# Survey of mean nearest-neighbour distance and density across crystals of space group P4/mmm that contain sulfur

The table below lists the mean nearest-neighbour distance and density of 10 crystals of space group P4/mmm that contain sulfur, calculated with PET-OMat-S in UPET. The mean atomic mass is determined by the formula of each crystal and is therefore independent of the calculations.

| crystal | mean nearest-neighbour distance (Å) | density (g/cm³) | mean atomic mass (u) |
|---|---|---|---|
| Eu2TeS | 3.131 | 6.27 | 116 |
| CdPbSeS | 2.923 | 6.98 | 108 |
| LaLuS2 | 2.827 | 6.93 | 94 |
| CuBiS2 | 2.725 | 6.65 | 84 |
| RbLaSn2S6 | 2.725 | 4.23 | 65 |
| BaTi2SnS6 | 2.579 | 4.10 | 54 |
| GaCuS2 | 2.494 | 5.13 | 49 |
| Ca2SeS | 2.923 | 3.18 | 48 |
| NaCu4S3 | 2.435 | 4.71 | 47 |
| Li4SeS | 2.513 | 2.30 | 23 |

A positive relation between density and mean atomic mass is apparent. Crystals whose density is higher generally have a higher mean atomic mass, though not in every case. One departure from the trend concerns LaLuS2 and Eu2TeS. With 6.93 g/cm³ against 6.27 g/cm³, LaLuS2 has the higher density, but its mean atomic mass (94 u) is lower than that of Eu2TeS (116 u). The heavier atoms of Eu2TeS are offset by the volume they occupy, 30.709 Å³ per atom against 22.649 Å³ for LaLuS2. For this reason Eu2TeS is the less dense crystal. The comparison of GaCuS2 with RbLaSn2S6 gives a further exception. With 5.13 g/cm³, the density of GaCuS2 is higher than the 4.23 g/cm³ of RbLaSn2S6, whereas the mean atomic mass of GaCuS2, at 49 u, is lower than that of RbLaSn2S6, at 65 u. Of the two, RbLaSn2S6 is less dense even though its atoms are heavier. The reason is the volume per atom, 25.653 Å³ for RbLaSn2S6 and 15.988 Å³ for GaCuS2.

Calculations of this type leave open whether all of these crystals can be made. Several of them exist only on paper.